The following table gives calculated net spin moment per atom and formation energy for 12 crystals of two elements. The calculations used PBE and were carried out in GPAW 26.7.0.

| crystal | net moment per atom (μB) | formation energy (eV/atom) |
|---|---|---|
| FeCo7 (Pmm2) | 1.71 | 0.0237 |
| FeCu (I4_1/amd) | 1.23 | 0.1698 |
| AlCo3 (Cu3Au type) | 0.96 | −0.1733 |
| Cr2S3 (R-3) | 1.20 | −0.7164 |
| Mn5Si3 (P6_3/mcm) | 1.39 | −0.3293 |
| MnRu3 (P4/mmm) | 0.00 | 0.0541 |
| Co7W (Pmm2) | 1.10 | 0.0587 |
| Co5Cu (P-3m1) | 1.37 | 0.0518 |
| CoAs (Pnma) | 0.13 | −0.2748 |
| ZnCo (P6/mmm) | 0.64 | 0.0905 |
| Fe5Si3 (P6_3/mcm) | 0.95 | −0.3597 |
| CrSb (zinc blende) | 1.50 | 0.5917 |

Of the crystals listed, CrSb has the highest formation energy (0.5917 eV/atom) and Cr2S3 has the lowest formation energy (−0.7164 eV/atom). In this table, formation energy and net spin moment per atom show no clear relation to each other.